## Table of density and effective hole mass for crystals of space group Imm2 that contain phosphorus

For 10 crystals of space group Imm2 that contain phosphorus, the density and effective hole mass were calculated with r2SCAN using VASP and are given below.

```
crystal     density (g/cm³)  hole mass (mₑ)
Al4GaP4N              2.876             0.4
Al3Ga2P4N             3.288             0.4
Al3Ga2AsP4            3.339             0.3
B3AsP2                3.813             0.3
AlIn2P3               4.067             0.3
AlGaIn3P5             4.222             0.2
Al2GaSb2P             4.227             0.2
GaIn4P5               4.625             0.2
B5SbAs2P2             4.710             0.2
Ga5Sb3P2              5.139             0.1
```

In general, the density is lower where the effective hole mass is larger. A mean density of 4.692 g/cm³ is found for the 3 crystals that contain antimony, against 3.747 g/cm³ for the remaining ones. Among these crystals, the density is highest for Ga5Sb3P2, at 5.139 g/cm³, and lowest for Al4GaP4N, at 2.876 g/cm³. Whether every crystal listed here can be synthesized is not established by these calculations. Some are known only as hypothetical structures.